# Crystals of four elements: maximum atomic spin moment, formation energy and volume per atom

We calculated the maximum atomic spin moment, formation energy and volume per atom of 12 crystals of four elements. The method was PBE+U, and the program was VASP 6.6.1. The mean atomic mass is not a calculated result. It follows directly from the chemical formula.

```json
[
  {"crystal": "Ba2GdTaO6", "structure": "I4/m", "max. spin moment of an atom (μB)": 6.8, "formation energy (eV/atom)": -3.567, "volume per atom (Å³)": 15.7, "mean atomic mass (u)": 70.89},
  {"crystal": "VPb2O2F5", "structure": "P-1", "max. spin moment of an atom (μB)": 0.0, "formation energy (eV/atom)": -2.620, "volume per atom (Å³)": 15.3, "mean atomic mass (u)": 59.23},
  {"crystal": "Mn2In3TlO8", "structure": "R3m", "max. spin moment of an atom (μB)": 4.6, "formation energy (eV/atom)": -1.834, "volume per atom (Å³)": 14.0, "mean atomic mass (u)": 56.19},
  {"crystal": "Ga2Tl2Co2O9", "structure": "Pbam", "max. spin moment of an atom (μB)": 0.0, "formation energy (eV/atom)": -1.436, "volume per atom (Å³)": 12.4, "mean atomic mass (u)": 54.00},
  {"crystal": "Ba3V2O5F2", "structure": "I4/mmm", "max. spin moment of an atom (μB)": 1.8, "formation energy (eV/atom)": -3.142, "volume per atom (Å³)": 15.4, "mean atomic mass (u)": 52.66},
  {"crystal": "Ba4VMo2O12", "structure": "C2/m", "max. spin moment of an atom (μB)": 1.0, "formation energy (eV/atom)": -2.791, "volume per atom (Å³)": 14.2, "mean atomic mass (u)": 51.80},
  {"crystal": "GaNiAgF6", "structure": "P-31c", "max. spin moment of an atom (μB)": 1.9, "formation energy (eV/atom)": -2.298, "volume per atom (Å³)": 12.7, "mean atomic mass (u)": 38.92},
  {"crystal": "Sr4Ti2MnO10", "structure": "I4/mmm", "max. spin moment of an atom (μB)": 3.2, "formation energy (eV/atom)": -3.197, "volume per atom (Å³)": 12.8, "mean atomic mass (u)": 38.89},
  {"crystal": "CsScFeF6", "structure": "Imma", "max. spin moment of an atom (μB)": 3.8, "formation energy (eV/atom)": -3.499, "volume per atom (Å³)": 17.9, "mean atomic mass (u)": 38.63},
  {"crystal": "Na4VTeO6", "structure": "P-1", "max. spin moment of an atom (μB)": 2.5, "formation energy (eV/atom)": -1.967, "volume per atom (Å³)": 12.3, "mean atomic mass (u)": 30.54},
  {"crystal": "KLi2Mn6O12", "structure": "P-3", "max. spin moment of an atom (μB)": 3.7, "formation energy (eV/atom)": -1.996, "volume per atom (Å³)": 10.5, "mean atomic mass (u)": 27.36},
  {"crystal": "Li3YV4O12", "structure": "P1", "max. spin moment of an atom (μB)": 1.0, "formation energy (eV/atom)": -2.605, "volume per atom (Å³)": 10.0, "mean atomic mass (u)": 25.27}
]
```

The volume per atom of CsScFeF6 is the largest in this set, at 17.9 Å³. At the other end, Li3YV4O12 has a volume per atom of 10.0 Å³. Volume per atom and formation energy tend to move in opposite directions. Where the volume per atom is larger, the formation energy is usually lower. An example against the trend is Mn2In3TlO8. Its volume per atom of 14.0 Å³ exceeds the 10.0 Å³ of Li3YV4O12. Its formation energy of −1.834 eV/atom is nonetheless higher than that of Li3YV4O12, which is −2.605 eV/atom. Splitting the table helps here. The 4 crystals that contain fluorine average 15.3 Å³ in volume per atom, and the rest average 12.7 Å³. The volume per atom of GaNiAgF6 (12.7 Å³) is close to that of Sr4Ti2MnO10 (12.8 Å³). The formation energy, however, is −2.298 eV/atom for GaNiAgF6 and −3.197 eV/atom for Sr4Ti2MnO10.